Data for crystals that contain silicon: shear modulus and density

Listed below are 9 crystals that contain silicon with their shear modulus and density. All values were computed with MACE-MPA-0 using MACE.

| crystal | structure | shear modulus (GPa) | density (g/cm³) |
|---|---|---|---|
| CoNiRu2Si4 | Pm | 93.8 | 6.958 |
| ZnCdSi2O6 | Cm | 87.0 | 5.470 |
| NbVSiC | P4/mmm | 83.0 | 6.055 |
| ScVSi2Ge2 | Amm2 | 72.5 | 5.254 |
| ZrTi2PtSi4 | Pm | 52.7 | 6.659 |
| SiGeSN2 | Cm | 52.6 | 3.567 |
| ZrSi2O6 | C2/c | 51.1 | 3.370 |
| Co2NiRuSi8 | Pmm2 | 39.8 | 5.102 |
| Si2Sn3 | R3m | 18.1 | 4.760 |

The shear modulus is highest for CoNiRu2Si4 and lowest for Si2Sn3, at 93.8 GPa and 18.1 GPa respectively. The table shows a broad positive relation between shear modulus and density: a higher shear modulus usually accompanies a higher density. The trend does not hold for ZnCdSi2O6 relative to ZrTi2PtSi4: shear modulus 87.0 GPa against 52.7 GPa, density 5.470 g/cm³ against 6.659 g/cm³. The crystal with the higher shear modulus thus has the lower density. A further exception is SiGeSN2. Its shear modulus of 52.6 GPa is higher than the 39.8 GPa of Co2NiRuSi8, yet its density of 3.567 g/cm³ is lower than the 5.102 g/cm³ of Co2NiRuSi8. ZrTi2PtSi4 (shear modulus 52.7 GPa) and SiGeSN2 (shear modulus 52.6 GPa) are nearly equal in shear modulus but not in density, which is 6.659 g/cm³ for ZrTi2PtSi4 and 3.567 g/cm³ for SiGeSN2.